For 10 crystals of space group C2/m that contain palladium, formation energy and density of states near the Fermi level were calculated with PBE using GPAW 26.7.0. The results are given below. Mean atomic masses are obtained from the formulas, not from the calculations.

| crystal | formation energy (eV/atom) | mean atomic mass (u) | DOS within 0.2 eV of the Fermi level (states/eV per atom) |
|---|---|---|---|
| Pd2Rh | 0.077 | 105.2 | 2.05 |
| Ni3Pd2 | 0.043 | 77.8 | 1.59 |
| PdIr4 | 0.066 | 175.1 | 1.16 |
| Co2Pd | 0.081 | 74.8 | 1.07 |
| Co3PdGe4 | -0.207 | 71.7 | 0.67 |
| Fe4NiPd2Pt | -0.096 | 86.2 | 0.65 |
| PdPtTe2 | -0.313 | 139.2 | 0.52 |
| NiPdTe4 | -0.275 | 112.6 | 0.51 |
| PdTeSe | -0.307 | 104.3 | 0.46 |
| PdBi2 | -0.234 | 174.8 | 0.37 |

- The highest density of states near the Fermi level in the table belongs to Pd2Rh (2.05 states/eV per atom), the lowest to PdBi2 (0.37 states/eV per atom).
- Crystals with a higher formation energy mostly have a higher density of states near the Fermi level as well.
- PdBi2 and PdPtTe2 deviate from this tendency. PdBi2 has the higher formation energy of the two (-0.234 eV/atom against -0.313 eV/atom), yet its density of states near the Fermi level is lower than that of PdPtTe2 (0.37 states/eV per atom against 0.52 states/eV per atom).